Computed values of formation energies for crystals of three elements

In the following table I have gathered the formation energies of 9 crystals of three elements, which were obtained from PBE+D3(BJ) calculations carried out in GPAW. The mean atomic mass in the table is not a result of the calculations, since it follows directly from the chemical formula.

| crystal | formation energy (eV/atom) | mean atomic mass (u) |
|---|---|---|
| VSbC2 (R3m) | 0.7899 | 49.2 |
| Nb4FeSe8 (C2/m) | -0.8255 | 81.5 |
| Pt2SnTe6 (P-3m1) | -0.3174 | 141.6 |
| Ga4SnTe7 (P-3m1) | -0.2127 | 107.6 |
| InBiSe3 (C2/m) | -0.4444 | 112.1 |
| Hg2SeS (R3m) | -0.2165 | 128.1 |
| InAuI4 (C2/m) | -0.5425 | 136.6 |
| VOF3 (P4_1) | -2.5489 | 24.8 |
| B5SbN6 (R32) | -0.4367 | 21.7 |

- Of all the crystals in the table, VSbC2 has the highest formation energy at 0.7899 eV/atom, while VOF3 has the lowest formation energy at -2.5489 eV/atom.
- There is no clear link between the formation energy and the mean atomic mass in the data collected here.
- With a formation energy of -0.4444 eV/atom, InBiSe3 is very close to B5SbN6 at -0.4367 eV/atom, yet the mean atomic mass of InBiSe3 is 112.1 u compared with 21.7 u for B5SbN6.